### Lattice parameter a, minimum direct gap and lattice parameter b of crystals of space group P2/c that contain oxygen

The table below gives calculated values of the lattice parameter a, minimum direct gap and lattice parameter b for 8 crystals of space group P2/c that contain oxygen. All calculations used WC as implemented in SIESTA 5.4.2.

| crystal | a (Å) | minimum direct gap (eV) | b (Å) |
|---|---|---|---|
| GeSnO4 | 4.627 | 1.004 | 5.5554 |
| ZnWO4 | 4.678 | 2.805 | 5.7178 |
| ScNbO4 | 4.816 | 3.437 | 5.6668 |
| LaTaO4 | 5.313 | 4.098 | 5.6760 |
| NbAlO4 | 4.545 | 3.273 | 5.4540 |
| YNbO4 | 5.100 | 3.563 | 5.4012 |
| LuTaO4 | 5.055 | 4.211 | 5.3496 |
| LaNbO4 | 5.302 | 3.432 | 5.6743 |

At 5.313 Å, the lattice parameter a of LaTaO4 is the largest in the table. That of NbAlO4, 4.545 Å, is the smallest. A larger lattice parameter a is, for most entries, accompanied by a larger minimum direct gap. One departure from this trend involves LaNbO4 and LuTaO4: although the lattice parameter a of LaNbO4 is larger (5.302 Å versus 5.055 Å), its minimum direct gap, 3.432 eV, is smaller than that of LuTaO4, 4.211 eV. A steady rise of the lattice parameter a is seen when one element is replaced by the next heavier one of its group: ScNbO4 4.816 Å, YNbO4 5.100 Å, LaNbO4 5.302 Å.